# Calculated values of net spin moment per atom, degree of spin polarisation near the Fermi level and Fermi velocity for crystals of two elements

Calculations with LDA in GPAW gave the net spin moment per atom, degree of spin polarisation near the Fermi level and Fermi velocity of 7 crystals of two elements, which are listed in the table.

```json
[
  {"crystal": "FePd (P4/mmm)", "net moment per atom (μB)": 1.575, "degree of spin polarisation (%)": 53, "mean Fermi velocity (×10⁵ m/s)": 4.8},
  {"crystal": "Co3Au (Cu3Au type)", "net moment per atom (μB)": 1.223, "degree of spin polarisation (%)": 74, "mean Fermi velocity (×10⁵ m/s)": 3.4},
  {"crystal": "CoRh (CsCl type)", "net moment per atom (μB)": 1.176, "degree of spin polarisation (%)": 29, "mean Fermi velocity (×10⁵ m/s)": 2.7},
  {"crystal": "MnGa (P4/mmm)", "net moment per atom (μB)": 1.134, "degree of spin polarisation (%)": 28, "mean Fermi velocity (×10⁵ m/s)": 4.9},
  {"crystal": "CoPd (Pmma)", "net moment per atom (μB)": 1.096, "degree of spin polarisation (%)": 76, "mean Fermi velocity (×10⁵ m/s)": 2.7},
  {"crystal": "CeTe (rock salt)", "net moment per atom (μB)": 0.412, "degree of spin polarisation (%)": 72, "mean Fermi velocity (×10⁵ m/s)": 1.0},
  {"crystal": "CoW3 (Fm-3m)", "net moment per atom (μB)": 0.285, "degree of spin polarisation (%)": 24, "mean Fermi velocity (×10⁵ m/s)": 2.5}
]
```

Where the Fermi velocity was higher, the net spin moment per atom was usually larger too. MnGa (Fermi velocity 4.9 ×10⁵ m/s, net spin moment per atom 1.134 μB) and Co3Au (Fermi velocity 3.4 ×10⁵ m/s, net spin moment per atom 1.223 μB) did not fit: the crystal with the higher Fermi velocity had the smaller net spin moment per atom. MnGa had the highest Fermi velocity, at 4.9 ×10⁵ m/s, and CeTe the lowest, at 1.0 ×10⁵ m/s.